I calculated the maximum atomic spin moment and Fermi velocity for 7 crystals of space group Fm-3m with PBEsol, using the unnamed code, and put the results in the table below.

| crystal | max. spin moment of an atom (μB) | mean Fermi velocity (×10⁵ m/s) |
|---|---|---|
| Mn3Ga | 2.5 | 1.512 |
| Ti3Sn | 0.8 | 1.979 |
| CrNi3 | 1.2 | 2.010 |
| AlRu3 | 0.8 | 2.193 |
| Ni3Pd | 0.6 | 2.370 |
| AlFe3 | 2.4 | 2.379 |
| Fe3Sn | 2.6 | 3.336 |

I don't see any clear relation between the Fermi velocity and the maximum atomic spin moment in this table. With 2.370 ×10⁵ m/s and 2.379 ×10⁵ m/s, Ni3Pd and AlFe3 are almost level in Fermi velocity. Their maximum atomic spin moment is another matter: 0.6 μB against 2.4 μB.